### Results for crystals that contain silicon: band gap, shear modulus and Debye temperature

Below: band gap, shear modulus and Debye temperature for 15 crystals that contain silicon, as calculated with WC in SIESTA.

```
crystal             band gap (eV)  shear modulus (GPa)  elastic Debye temperature (K)
SiC7 (P-43m)                 2.64                  337                        1714.50
SiC (zinc blende)            1.28                  189                        1153.05
MoSi2 (I4/mmm)               0.00                  186                         750.45
Si7C (P-43m)                 0.00                   70                         676.32
WSi2 (I4/mmm)                0.00                  196                         614.16
Si7Ge (P-43m)                0.30                   59                         560.47
Mg8Si3Ge (Pm-3m)             0.21                   48                         543.42
Mg4SiGe (P4/mmm)             0.25                   47                         508.47
SiGe (zinc blende)           0.57                   58                         456.71
SiGe3 (P-4m2)                0.19                   49                         385.17
ZnCu2SiS4 (I-4)              1.80                   35                         377.59
Si3As4 (P-43m)               0.40                   42                         373.37
Si5Sn3 (P-43m)               0.45                   41                         358.47
SiSn (zinc blende)           0.48                   37                         316.42
Cu2HgSiSe4 (I-42m)           0.00                   21                         218.74
```

The shear modulus ranged from 21 GPa for Cu2HgSiSe4 up to 337 GPa for SiC7. Crystals with a higher shear modulus mostly had a higher Debye temperature as well. WSi2 and MoSi2 were one exception. Although WSi2 had the higher shear modulus (196 GPa, against 186 GPa for MoSi2), its Debye temperature of 614.16 K was lower than the 750.45 K of MoSi2. The 3 crystals that contain carbon had a mean shear modulus of 199 GPa. The others had a mean of 68 GPa.